### Computed Young's modulus and Debye temperature for a set of crystals of space group Cm

Calculations with r2SCAN in the unnamed plane-wave code supply the Young's modulus and Debye temperature of the 11 crystals of space group Cm shown below.

| crystal | Young's modulus (GPa) | elastic Debye temperature (K) |
|---|---|---|
| Cu2GeSe3 | 48 | 214.4 |
| In6SbAs4P | 72 | 244.2 |
| In4SbAsP2 | 73 | 254.2 |
| Ga4SbAsP2 | 117 | 362.1 |
| AlInP2 | 107 | 394.4 |
| Al4SbAsP2 | 110 | 424.4 |
| Si7Ge4Sn | 142 | 460.2 |
| Sc2SiGeO7 | 173 | 604.3 |
| Si10GeC | 177 | 645.0 |
| B4SbAsP2 | 304 | 736.6 |
| Sc2AlGaN4 | 348 | 812.1 |

In general, a higher Debye temperature is accompanied by a higher Young's modulus, though the relation is not strict. Compare AlInP2 and Ga4SbAsP2: the Debye temperature is higher for AlInP2 (394.4 K against 362.1 K), whereas the Young's modulus of AlInP2 is lower (107 GPa against 117 GPa). This does not follow the tendency. Averaged over the 3 crystals that contain indium, the Young's modulus amounts to 84 GPa. For the others, the average is 177 GPa.